Here are formation energy, lattice parameter a and density of states near the Fermi level for 8 crystals of space group P4/nmm that contain copper. Every value was calculated with r2SCAN+SOC, using the unnamed code.

```
crystal   formation energy (eV/atom)   a (Å)  DOS within 0.2 eV of the Fermi level (states/eV per atom)
InCu2                         0.0389  3.8011                                                       0.36
AlCu2                        -0.0416  3.6019                                                       0.36
Cu2Sn                         0.0413  3.8938                                                       0.31
ThCu2Pb2                     -0.1271  4.5778                                                       0.29
Cu2Ag                         0.1789  3.6232                                                       0.29
ThCu2Ge2                     -0.5161  4.2150                                                       0.26
ThCu2Sn2                     -0.3688  4.4373                                                       0.25
ThCu2Si2                     -0.5570  4.1226                                                       0.25
```

In the series ThCu2Si2 0.25 states/eV per atom, ThCu2Ge2 0.26 states/eV per atom, ThCu2Sn2 0.25 states/eV per atom, ThCu2Pb2 0.29 states/eV per atom, the density of states near the Fermi level neither rises nor falls steadily down the group. By and large, the density of states near the Fermi level is higher for crystals whose formation energy is higher. Against the tendency, Cu2Ag and AlCu2 stand the other way round in density of states near the Fermi level: Cu2Ag has the higher formation energy (0.1789 eV/atom vs. -0.0416 eV/atom), but a density of states near the Fermi level of 0.29 states/eV per atom, which is lower than 0.36 states/eV per atom. Mean density of states near the Fermi level: 0.26 states/eV per atom for the 4 crystals that contain thorium, 0.33 states/eV per atom for all the others.